# Table of minimum direct gap and effective electron mass for crystals of space group R3m

Calculations with GLLB-SC in GPAW 26.7.0 gave minimum direct gap and effective electron mass for 16 crystals of space group R3m. The table collects the results. These calculations start from structures relaxed with PBE+D3(BJ). Unlike the other columns, the mean atomic mass follows directly from the formula.

```
crystal    mean atomic mass (u)  minimum direct gap (eV)  electron mass (mₑ)
YInSe2S                      79                     2.81                0.64
MoSe2                        85                     1.86                0.56
CaMgPI                       56                     4.03                0.46
ZnSiN2                       30                     1.85                0.26
CaMgPBr                      44                     3.96                0.47
Bi2Te2Se                    150                     0.85                0.13
Zn2PI                        72                     1.77                0.20
MoSeS                        69                     1.94                0.57
As2Te2S                      87                     0.46                0.08
CaMgPCl                      33                     3.93                0.48
ScBiTeSe2                   108                     2.34                0.91
GePbAsP                      96                     0.92                0.35
WS2                          83                     2.27                0.54
Sb2TeSeS                     96                     0.89                0.32
Bi2Te2S                     141                     1.20                0.16
MoS2                         53                     2.08                0.62
```

The effective electron mass and the minimum direct gap tend to rise together in this table. The tendency fails for MoS2 and CaMgPI. The effective electron mass is 0.62 mₑ for MoS2 and 0.46 mₑ for CaMgPI. The minimum direct gap is 2.08 eV for MoS2 and 4.03 eV for CaMgPI, so that of MoS2 is smaller. The series CaMgPCl 0.48 mₑ, CaMgPBr 0.47 mₑ, CaMgPI 0.46 mₑ differs in one element only, taken from one group. Each step down lowers the effective electron mass.